**Crystals that contain zirconium: volume per atom and density**

This entry lists 9 crystals that contain zirconium together with their volume per atom and density, which I obtained from CHGNet 0.3.0+D3(BJ) calculations in the chgnet package. The mean atomic mass is determined by the formula and is not a computed result.

| crystal | structure | volume per atom (Å³) | density (g/cm³) | mean atomic mass (u) |
|---|---|---|---|---|
| ZrTiO4 | I4_1/a | 10.85 | 5.2 | 33.8 |
| ZrAl2PbO6 | I-42m | 10.43 | 7.1 | 44.8 |
| Sr2ZrTiO6 | P4/mmm | 13.28 | 5.1 | 41.0 |
| Zr2HfTiO8 | I-4 | 11.10 | 6.7 | 44.7 |
| Zr2SiGeO8 | P3 | 24.11 | 2.4 | 34.3 |
| ZrNCl | Pmmn | 19.83 | 3.9 | 46.9 |
| Ba2ZrTiO6 | P4/mmm | 14.03 | 6.0 | 51.0 |
| ZrHfSiO6 | P2 | 20.76 | 3.5 | 43.8 |
| Zr11VO24 | Pmm2 | 11.38 | 5.8 | 40.0 |

I see the volume per atom and the density moving in opposite directions in most cases: a crystal with a larger volume per atom usually has a lower density. An exception I find is Ba2ZrTiO6, whose volume per atom (14.03 Å³) is larger than that of ZrTiO4 (10.85 Å³) while its density (6.0 g/cm³) is higher than that of ZrTiO4 (5.2 g/cm³). Although the atoms of Ba2ZrTiO6 take up more room than those of ZrTiO4, Ba2ZrTiO6 is the denser crystal. Its mean atomic mass, 51.0 u, is high enough compared with 33.8 u to outweigh the extra volume. I get a mean volume per atom of 12.31 Å³ for the 4 crystals that contain titanium and 17.30 Å³ for the remaining ones. Zr2SiGeO8 has the largest volume per atom in the table, 24.11 Å³, and ZrAl2PbO6 the smallest, 10.43 Å³.